Here the calculated densities are shown for 15 crystals that contain titanium. The values come from rVV10 calculations carried out in the unnamed code. The mean atomic mass in the table is not a result of the calculations. It follows directly from the chemical formula.

\begin{tabular}{lrrr}
\hline
crystal & structure & mean atomic mass (u) & density (g/cm³) \\
\hline
TiTeS & P3m1 & 69.18 & 4.8 \\
TiAl2GaSb2As2 & Pmm2 & 70.61 & 4.3 \\
Zr4Ti4ZnAg3 & I4mm & 78.78 & 6.8 \\
TiPBr & P-6m2 & 52.91 & 3.7 \\
HfTi2GeSe8 & Pmm2 & 81.55 & 5.4 \\
TiAl2GaAs4 & P-4m2 & 58.91 & 4.0 \\
Ti2ZnPd & P4/mmm & 66.88 & 7.0 \\
Zr4Ti4Ag3Au & I4mm & 89.75 & 7.6 \\
Ti2WTe2Se2S2 & P3m1 & 84.09 & 6.0 \\
HfTiTe2Se2 & P3m1 & 106.58 & 6.5 \\
Ti3WTe3Se5 & P3m1 & 92.09 & 6.3 \\
ZrTiSe3S3 & Pm & 59.02 & 4.5 \\
TiMoSe2S2 & P3m1 & 60.98 & 4.9 \\
Ca2TiSnO6 & P4mm & 34.27 & 4.2 \\
Ti3NbO8 & P2/m & 30.37 & 4.5 \\
\hline
\end{tabular}

At 7.6 g/cm³, the density of Zr4Ti4Ag3Au is the highest in this set, while TiPBr has the lowest density, 3.7 g/cm³. The density mostly follows the mean atomic mass, so that a higher mean atomic mass tends to come with a higher density.

Ti2ZnPd and HfTi2GeSe8 are one counterexample. The mean atomic mass of HfTi2GeSe8 (81.55 u) is higher than that of Ti2ZnPd (66.88 u), but the density of HfTi2GeSe8 (5.4 g/cm³) is lower than that of Ti2ZnPd (7.0 g/cm³). That HfTi2GeSe8 is less dense than Ti2ZnPd while having heavier atoms follows from the space they occupy. The volume per atom is 25.247 Å³ for HfTi2GeSe8 and 15.927 Å³ for Ti2ZnPd, and because density is mean atomic mass over volume per atom, the larger volume makes HfTi2GeSe8 the less dense one. Taken together, the 3 crystals in the table that contain zirconium have a mean density of 6.3 g/cm³. For the other crystals, the mean is 5.1 g/cm³.